Calculated density of states near the Fermi level and Fermi velocity for elemental crystals

I ran 8 elemental crystals through SIESTA at the PBEsol level. The table gives their density of states near the Fermi level and Fermi velocity.

```
crystal	DOS within 0.2 eV of the Fermi level (states/eV per atom)	mean Fermi velocity (×10⁵ m/s)
Al (bcc)	0.4	16.4
Ge (P6_3/mmc)	0.4	12.7
Tl (hcp)	0.4	11.4
Cu (I4/mmm)	0.3	11.1
Re (bcc)	1.0	7.7
Nb (hcp)	1.4	4.8
Y (fcc)	1.4	3.8
Co (I4/mmm)	1.4	3.4
```

The Fermi velocity ranges from 3.4 ×10⁵ m/s for Co to 16.4 ×10⁵ m/s for Al. Crystals with a higher density of states near the Fermi level mostly have a lower Fermi velocity. It's a tendency, not a rule. Al and Cu go against this. Al has the higher density of states near the Fermi level of the two (0.4 states/eV per atom against 0.3 states/eV per atom), but its Fermi velocity is higher: 16.4 ×10⁵ m/s against 11.1 ×10⁵ m/s.